### Minimum direct gap, ionisation energy and electron affinity of films that contain aluminium

So we have 11 films that contain aluminium. For each, the table shows the minimum direct gap, ionisation energy and electron affinity, calculated with PBE+D3. The code was CP2K. Before these runs, the structures had already been relaxed, using PBE.

| crystal | crystal structure | film | minimum direct gap (eV) | ionisation energy (eV) | electron affinity (eV) |
|---|---|---|---|---|---|
| AlAs(110) | zinc blende | 10.1 Å | 1.3 | 5.39 | 4.6 |
| AlN(110) | zinc blende | 15.6 Å | 2.9 | 5.72 | 2.9 |
| Al3Ga3Sb3As2P(10-10) | P31m | 12.5 Å | 1.2 | 4.63 | 4.0 |
| ZnAlInO4(11-20) | R3m | 8.2 Å | 1.7 | 6.12 | 4.5 |
| GaAl3N4(11-20) | P3m1 | 6.3 Å | 2.5 | 5.88 | 3.4 |
| Al2GaSb3(11-20) | P3m1 | 4.4 Å | 1.4 | 5.03 | 3.7 |
| Al2O3(11-20) | R-3c | 7.2 Å | 3.1 | 7.02 | 3.9 |
| AlInO3(11-20) | R3c | 5.2 Å | 1.5 | 6.50 | 5.0 |
| AlGaInN3(11-20) | P3m1 | 6.6 Å | 1.2 | 5.43 | 4.3 |
| InAlSb2(11-20) | R3m | 9.1 Å | 1.0 | 4.71 | 3.8 |
| AlInS3(10-10) | R-3 | 3.7 Å | 1.9 | 6.40 | 4.5 |

The minimum direct gap runs from 1.0 eV for InAlSb2(11-20) up to 3.1 eV for Al2O3(11-20). Now compare the minimum direct gap with the ionisation energy. A larger minimum direct gap mostly comes with a higher ionisation energy. But look at AlN(110) and AlInO3(11-20). AlN(110) has the larger minimum direct gap, 2.9 eV against 1.5 eV. Yet its ionisation energy is lower: 5.72 eV against 6.50 eV.